The table below lists the density and lattice parameter c of 7 crystals of space group I4_1md that contain oxygen, all calculated with r2SCAN+rVV10 in the unnamed code.

\begin{tabular}{lrr}
\hline
crystal & density (g/cm³) & c (Å) \\
\hline
SiGeO4 & 5.37 & 5.5429 \\
NiAsO4 & 5.97 & 5.6942 \\
HfSiO4 & 7.40 & 5.9729 \\
TaCrO4 & 7.62 & 6.0102 \\
TiTaO4 & 7.20 & 6.1047 \\
IrRuO4 & 9.49 & 6.2690 \\
HfPbO4 & 9.44 & 6.6630 \\
\hline
\end{tabular}

In most cases, a higher density goes together with a larger lattice parameter c. This does not hold for HfSiO4 compared with TiTaO4. With a higher density, 7.40 g/cm³ versus 7.20 g/cm³, HfSiO4 nonetheless has a smaller lattice parameter c, 5.9729 Å versus 6.1047 Å. At the upper end of the range of density lies IrRuO4 with 9.49 g/cm³, and at the lower end SiGeO4 with 5.37 g/cm³.